**Work function and density of states near the Fermi level in films with (100) faces**

Using r2SCAN as implemented in VASP, the work function and density of states near the Fermi level were computed for 13 films with (100) faces. The table summarizes these values. The crystal structures were relaxed beforehand with a different method, PBE.

\begin{tabular}{lrrrr}
\hline
crystal & crystal structure & film & work function (eV) & DOS within 0.2 eV of the Fermi level (states/eV per atom) \\
\hline
IrO2(100) & rutile & 6.8 Å & 6.518 & 0.79 \\
CoNiSi4(100) & Pmmn & 7.6 Å & 5.087 & 0.39 \\
NbNi3(100) & Pmmn & 8.5 Å & 4.769 & 0.71 \\
TiPtSiGe(100) & Pmn2\_1 & 5.4 Å & 4.609 & 0.57 \\
CuAg2Sn(100) & Pmn2\_1 & 9.5 Å & 4.504 & 0.24 \\
ScNi2Si2(100) & I4/mmm & 5.7 Å & 4.463 & 0.67 \\
GaAu(100) & Pnma & 6.2 Å & 4.463 & 0.34 \\
Ta7Mo2B6(100) & – & 9 Å, Mo at the surface & 4.411 & 0.53 \\
TiSi2(100) & Cmcm & 7.1 Å & 4.341 & 0.57 \\
TaRuN(100) & P4/nmm & 7.6 Å & 4.296 & 0.47 \\
Hf3Ge2(100) & P4/mbm & 7.2 Å & 3.940 & 1.01 \\
TiSi(100) & Pnma & 16.3 Å & 2.852 & 0.47 \\
SrLaBi(100) & I4/mmm & 9.8 Å & 2.767 & 0.93 \\
\hline
\end{tabular}

For the crystals listed, the density of states near the Fermi level and the work function appear to vary independently of each other. The highest density of states near the Fermi level in the table belongs to Hf3Ge2(100) (1.01 states/eV per atom), while CuAg2Sn(100) has the lowest (0.24 states/eV per atom).